## Calculated density of states near the Fermi level and change in volume per atom for point defects in crystals that contain platinum

For 11 point defects in crystals that contain platinum we have calculated the density of states near the Fermi level and change in volume per atom with PBE, using the unnamed code, and the results are collected in the following table.

| crystal | crystal structure | defect | DOS within 0.4 eV of the Fermi level (states/eV per atom) | change in volume (%) |
|---|---|---|---|---|
| Ni3PtSi4 | Pm | 8.33% Pd | 0.31 | 1.417 |
| CoNiPt2Si4 | Pm | Pd-doped, cell of 32 atoms | 0.30 | 1.287 |
| Ni3Pd2Pt3Si4 | Pm | Ga-doped, cell of 24 atoms | 0.25 | 0.795 |
| CoPtSiGe | Pm | 12.5% Ga | 0.35 | 0.651 |
| CoPtSi4 | R-3m | Ni-doped, cell of 24 atoms | 0.20 | 0.610 |
| PtIr7 | C2/m | Au-doped, cell of 32 atoms | 1.09 | 0.427 |
| Fe3Co5Pt2 | P4/mmm | 16.7% Ga | 0.86 | 0.265 |
| Fe5Ni4Pt | Pmmm | 25% Co | 0.89 | 0.043 |
| ZnAgPt2 | P4/mmm | Au-doped, cell of 32 atoms | 0.38 | 0.040 |
| Pt3W | I4/mmm | 11.1% Re | 0.70 | -0.171 |
| FePt3 | P4/mmm | Mn-doped, cell of 32 atoms | 0.94 | -0.335 |

On the whole, crystals with a larger change in volume per atom tend to have a lower density of states near the Fermi level, although the trend is not without exceptions. The tendency does not hold for Au-doped PtIr7 and Pt3W with 11.1% Re. With a larger change in volume per atom (0.427 % against -0.171 %), Au-doped PtIr7 still has a higher density of states near the Fermi level (1.09 states/eV per atom against 0.70 states/eV per atom). Among the crystals, 5 contain silicon. Their change in volume per atom averages 0.952 %, and that of the others averages 0.045 %.